In what follows, 8 crystals of two elements are compared by their density of states near the Fermi level and degree of spin polarisation near the Fermi level, all calculated with AM05 in Quantum ESPRESSO 7.5. Prior to the calculations, PBEsol was used to relax the crystal structures.

```
crystal,structure,DOS within 0.2 eV of the Fermi level (states/eV per atom),degree of spin polarisation (%)
Ni2Pd,P-6m2,1.96,80.4
YCo5,P6/mmm,1.51,78.0
ScCo5,P6/mmm,1.43,76.2
Co2Pd,P-6m2,0.96,69.1
Fe3Pt5,Pm,0.92,26.3
Fe3Co5,Pm,0.81,43.7
MoO2,P4_2/mnm,0.67,30.2
GaFe3,P6_3/mmc,0.64,9.8
```

In general, a higher density of states near the Fermi level goes together with a higher degree of spin polarisation near the Fermi level, though not in every case. For Fe3Pt5, the density of states near the Fermi level of 0.92 states/eV per atom exceeds the 0.81 states/eV per atom of Fe3Co5, yet its degree of spin polarisation near the Fermi level is lower, 26.3 % against 43.7 %, contrary to the trend. Across the table, the degree of spin polarisation near the Fermi level is highest for Ni2Pd (80.4 %) and lowest for GaFe3 (9.8 %). The 3 crystals that contain iron have a mean degree of spin polarisation near the Fermi level of 26.6 %, the others one of 66.8 %.